## Density of states near the Fermi level, volume per atom, density and Fermi velocity of crystals that contain molybdenum

For 8 crystals that contain molybdenum, we calculated the density of states near the Fermi level, volume per atom, density and Fermi velocity with PBE, using CP2K, and collect the results here.

\begin{tabular}{lrrrr}
\hline
crystal & DOS within 0.2 eV of the Fermi level (states/eV per atom) & volume per atom (Å³) & density (g/cm³) & mean Fermi velocity (×10⁵ m/s) \\
\hline
WMo2 (I4/mmm) & 0.6 & 15.937 & 13.050 & 7.0 \\
WMo3 (P2/m) & 0.6 & 15.832 & 12.368 & 7.1 \\
MoN (rock salt) & 0.9 & 10.271 & 8.888 & 5.9 \\
ZrMo (CsCl type) & 1.7 & 18.607 & 8.352 & 4.5 \\
ScVMo2 (P2/m) & 1.0 & 16.233 & 7.360 & 3.7 \\
TiMoN2 (P4/mmm) & 0.6 & 9.887 & 7.215 & 5.3 \\
Ti2MnMo (P2/m) & 1.2 & 14.708 & 6.961 & 3.4 \\
NbMoSiC (Pmm2) & 0.5 & 13.775 & 6.900 & 4.0 \\
\hline
\end{tabular}

- As the Fermi velocity rises, the density mostly rises too, though not in every case.
- WMo3 runs against this trend: its Fermi velocity is higher than that of WMo2 (7.1 ×10⁵ m/s against 7.0 ×10⁵ m/s), yet its density, at 12.368 g/cm³, is lower than the 13.050 g/cm³ of WMo2.
- The highest Fermi velocity in the table belongs to WMo3 (7.1 ×10⁵ m/s), the lowest to Ti2MnMo (3.4 ×10⁵ m/s).